Bulk modulus, transverse speed of sound and formation energy for a set of crystals of space group P6_3mc

The following table covers 12 crystals of space group P6_3mc. The bulk modulus, transverse speed of sound and formation energy given there were calculated in the unnamed code with PBEsol.

```
crystal    bulk modulus (GPa)  transverse speed of sound (km/s)  formation energy (eV/atom)
HfNiGe                  161.6                             2.876                       -0.79
ScGaAu                  106.2                             2.223                       -0.78
ScAlAu                  105.5                             2.612                       -0.77
MoN                     366.9                             5.014                       -0.60
WMo3N4                  375.3                             4.533                       -0.56
ZnHgSe2                  56.0                             1.664                       -0.41
AlGaInP3                 77.9                             3.261                       -0.36
KSnSb                    22.9                             1.766                       -0.33
AlGaInAs3                64.5                             2.610                       -0.28
HfSiC2                  171.9                             2.771                       -0.05
MoSiC2                  223.9                             4.356                        0.28
WSiC2                   235.2                             3.680                        0.29
```

At 375.3 GPa, the bulk modulus of WMo3N4 is the highest in the table. That of KSnSb, at 22.9 GPa, is the lowest. There is a general tendency for the bulk modulus to be higher where the transverse speed of sound is higher. This does not hold for AlGaInP3 and ScGaAu. The transverse speed of sound of AlGaInP3 is higher, at 3.261 km/s against 2.223 km/s, but its bulk modulus is lower, at 77.9 GPa against 106.2 GPa.